### Computed formation energy, volume per atom and net spin moment per atom of selected crystals of space group R-3m that contain boron

The following 16 crystals of space group R-3m that contain boron were calculated with PBE+U, using VASP 6.6.1. For each crystal the table shows the formation energy, volume per atom and net spin moment per atom.

| crystal | formation energy (eV/atom) | volume per atom (Å³) | net moment per atom (μB) |
|---|---|---|---|
| Ba2MnB2O6 | -2.963 | 13.3 | 0.0 |
| Eu2Ga2Fe15B3 | -0.002 | 12.9 | 0.7 |
| Eu5W2B6 | 0.039 | 19.6 | 3.0 |
| K2VB2O6 | -2.589 | 12.3 | 0.1 |
| Gd3Pt7B2 | -0.885 | 16.9 | 1.8 |
| Eu4Rh3Ir7B4 | -0.475 | 15.8 | 1.5 |
| EuFe6Co6B6 | -0.230 | 10.3 | 0.4 |
| Eu2Fe17B3 | 0.051 | 12.8 | 1.0 |
| EuCo12B6 | -0.289 | 10.1 | 0.0 |
| Gd3Au6PtB2 | -0.286 | 18.6 | 1.9 |
| GdCo12B6 | -0.348 | 9.9 | 0.0 |
| K2MnB2O6 | -2.346 | 12.0 | 0.0 |
| Rb2VB2O6 | -2.550 | 13.4 | 0.1 |
| EuIr12B6 | -0.238 | 13.2 | 0.4 |
| Eu3Pt7B2 | -0.800 | 17.6 | 1.8 |
| Gd5Fe2B6 | -0.434 | 15.5 | 2.7 |

The net spin moment per atom and the volume per atom tend to go together in this table: a larger net spin moment per atom usually comes with a larger volume per atom. Compare EuFe6Co6B6 with Ba2MnB2O6. Although EuFe6Co6B6 has the larger net spin moment per atom (0.4 μB versus 0.0 μB), its volume per atom of 10.3 Å³ is smaller than the 13.3 Å³ of Ba2MnB2O6. The 4 crystals that contain oxygen have a mean net spin moment per atom of 0.1 μB, compared with 1.3 μB for the others.

Whether all of these crystals can be made is not something these calculations show, and some of them exist only on paper.